## Maximum shift of a host atom and outward shift of the neighbours of point defects in crystals that contain boron

Listed are 9 point defects in crystals that contain boron and their maximum shift of a host atom and outward shift of the neighbours. The calculations used SevenNet-0 and were carried out in SevenNet 0.13.0.

| crystal | crystal structure | defect | max. shift of a host atom (Å) | mean outward shift of neighbours (Å) |
|---|---|---|---|---|
| Al3B2AsP4 | R3m | P vacancy (site 3 of 4), cell of 39 atoms | 0.437 | 0.4 |
| AlGaB2N4 | Amm2 | N vacancy (next to 2 B), cell of 31 atoms | 0.388 | 0.4 |
| GaBP2 | R3m | P vacancy (next to 3 B and 1 Ga), +1% biaxial strain in the (0001) plane, cell of 27 atoms | 0.466 | 0.3 |
| GaInB2N4 | I-4 | B vacancy (site 2 of 2), cell of 31 atoms | 0.304 | 0.3 |
| YNi2B2C | I4/mmm | Ni vacancy, cell of 29 atoms | 0.117 | 0.1 |
| CaB6 | Pm-3m | Ca vacancy, cell of 55 atoms | 0.008 | 0.0 |
| WMoB4 | R3m | W-on-Mo antisite, cell of 24 atoms | 0.026 | 0.0 |
| MgAlB4 | Immm | Mg vacancy, cell of 23 atoms | 0.081 | 0.0 |
| BP | wurtzite | B-on-P antisite, cell of 36 atoms | 0.130 | −0.1 |

In most pairs of crystals, the one with the larger outward shift of the neighbours also has the larger maximum shift of a host atom. Not every crystal fits. The N vacancy in AlGaB2N4 has the larger outward shift of the neighbours (0.4 Å, against 0.3 Å for the P vacancy in GaBP2) but the smaller maximum shift of a host atom (0.388 Å, against 0.466 Å). The Ca vacancy in CaB6 and the B-on-P antisite in BP also go against the tendency. The Ca vacancy in CaB6 has the larger outward shift of the neighbours (0.0 Å against −0.1 Å), yet its maximum shift of a host atom is smaller than that of the B-on-P antisite in BP: 0.008 Å against 0.130 Å.